# Outward shift of the neighbours, maximum shift of a host atom and defect formation energy of aluminium vacancies

In this exercise we look at 12 aluminium vacancies. Their outward shift of the neighbours, maximum shift of a host atom and defect formation energy were calculated with PET-OMAD-S, using UPET, and are listed in the table.

```
crystal    crystal structure                                                                              defect  mean outward shift of neighbours (Å)  max. shift of a host atom (Å)  defect formation energy (eV)
Al                       fcc                                                        Al vacancy, cell of 26 atoms                                -0.027                          0.027                          0.74
Ti4AlInC2              P-6m2              Al vacancy, −1.5% biaxial strain in the (0001) plane, cell of 31 atoms                                -0.003                          0.029                          2.53
AlIr                    P3m1  Al vacancy (site 3 of 4), −3% biaxial strain in the (0001) plane, cell of 31 atoms                                -0.009                          0.045                          1.58
Al2Mo                 P4/mmm              Al vacancy, +0.75% biaxial strain in the (001) plane, cell of 47 atoms                                -0.009                          0.056                          3.62
YAl3                P6_3/mmc                                                        Al vacancy, cell of 23 atoms                                -0.012                          0.064                          0.83
Ti4Al5Ag              P4/mmm                                          Al vacancy (site 1 of 3), cell of 39 atoms                                -0.028                          0.070                          2.86
Al10WMo                 P312                                          Al vacancy (site 2 of 5), cell of 35 atoms                                -0.038                          0.098                          1.53
Al3Rh             Cu3Au type                                                        Al vacancy, cell of 31 atoms                                -0.039                          0.151                          0.52
LiAl2Rh              Heusler                                                        Al vacancy, cell of 31 atoms                                -0.081                          0.204                          2.16
Al3SbAs2                P3m1                                         Al vacancy (next to 4 As), cell of 23 atoms                                -0.205                          0.331                          3.40
LiAl                I4_1/amd              Al vacancy, −0.75% biaxial strain in the (001) plane, cell of 31 atoms                                -0.206                          0.415                          0.88
AlIn2Sb3               I-4m2                                                        Al vacancy, cell of 29 atoms                                -0.426                          0.437                          2.16
```

The outward shift of the neighbours ranges from -0.426 Å for the Al vacancy in AlIn2Sb3 to -0.003 Å for the Al vacancy in Ti4AlInC2. On the whole, the maximum shift of a host atom is smaller where the outward shift of the neighbours is larger. The tendency does not hold for the Al vacancy in Al2Mo and the Al vacancy in Al: the Al vacancy in Al2Mo has the larger outward shift of the neighbours, -0.009 Å against -0.027 Å, but a larger maximum shift of a host atom, 0.056 Å against 0.027 Å. All defects here are neutral. Their energies refer to atoms exchanged with the pure elements.